**Crystals that contain iron: net spin moment per atom, degree of spin polarisation near the Fermi level and density of states near the Fermi level**

The table gives calculated values of the net spin moment per atom, degree of spin polarisation near the Fermi level and density of states near the Fermi level for 8 crystals that contain iron. The calculations were done in VASP 6.6.1 with PBE. A separate method, PBEsol, was used to relax the crystal structures before these calculations were made.

| crystal | net moment per atom (μB) | degree of spin polarisation (%) | DOS within 0.2 eV of the Fermi level (states/eV per atom) |
|---|---|---|---|
| InFe2Sb (P2_1) | 0.8 | 54 | 1.02 |
| FeRuCS (Pmn2_1) | 0.2 | 10 | 0.67 |
| TiFePb2O6 (P4/mmm) | 0.3 | 53 | 0.18 |
| Fe2CoNi5 (Pmmm) | 1.3 | 54 | 0.64 |
| Fe3Se4 (C2/m) | 0.5 | 24 | 0.83 |
| Fe2CoNi4Pd (Pmmm) | 1.3 | 57 | 0.68 |
| Ba2TiFeO6 (P4/mmm) | 0.3 | 42 | 0.18 |
| FeO (rock salt) | 2.0 | 95 | 0.65 |

Among these crystals, the net spin moment per atom is largest for FeO (2.0 μB) and smallest for FeRuCS (0.2 μB). When the crystals are compared, those with a higher degree of spin polarisation near the Fermi level usually also show a larger net spin moment per atom, though there may be exceptions. TiFePb2O6 departs from this tendency: its degree of spin polarisation near the Fermi level is higher than that of Fe3Se4 (53 % against 24 %), yet its net spin moment per atom is smaller (0.3 μB against 0.5 μB). Although the degree of spin polarisation near the Fermi level of TiFePb2O6 (53 %) is almost equal to that of Fe2CoNi5 (54 %), the net spin moment per atom differs clearly: 0.3 μB against 1.3 μB.